## Antimony vacancies: outward shift of the neighbours and maximum shift of a host atom

For 10 antimony vacancies we computed the outward shift of the neighbours and maximum shift of a host atom with PBEsol in VASP, and the results are collected in the table.

```
crystal	crystal structure	defect	mean outward shift of neighbours (Å)	max. shift of a host atom (Å)
GeSb2Te4	R-3m	Sb vacancy, cell of 27 atoms	-0.166	0.236
FeSbO3	R3m	Sb vacancy, cell of 29 atoms	0.138	0.254
K3Sb	Fm-3m	Sb vacancy, cell of 31 atoms	-0.038	0.302
AlSb	–	Sb vacancy, sheet, cell of 35 atoms	-0.208	0.331
Sb	R-3m	Sb vacancy, −2% biaxial strain in the (0001) plane, cell of 31 atoms	-0.128	0.368
Ga4SbAs3	P3m1	Sb vacancy, cell of 31 atoms	-0.161	0.543
CdSnSb2	P3m1	Sb vacancy (next to 3 Cd and 1 Sn), cell of 35 atoms	0.049	0.612
Al5GaSb6	Pm	Sb vacancy (site 5 of 6), cell of 23 atoms	-0.243	0.776
NaSbO2	C2/c	Sb vacancy, cell of 31 atoms	0.555	1.186
Sb4Te5Se	–	Sb vacancy (next to 1 Se and 5 Te), sheet, cell of 19 atoms	-0.051	1.377
```

Taken side by side, the maximum shift of a host atom and the outward shift of the neighbours of these crystals scatter without a clear pattern. Among these crystals, the Sb vacancy in Al5GaSb6 has the smallest outward shift of the neighbours, -0.243 Å, while the Sb vacancy in NaSbO2 has the largest outward shift of the neighbours, 0.555 Å.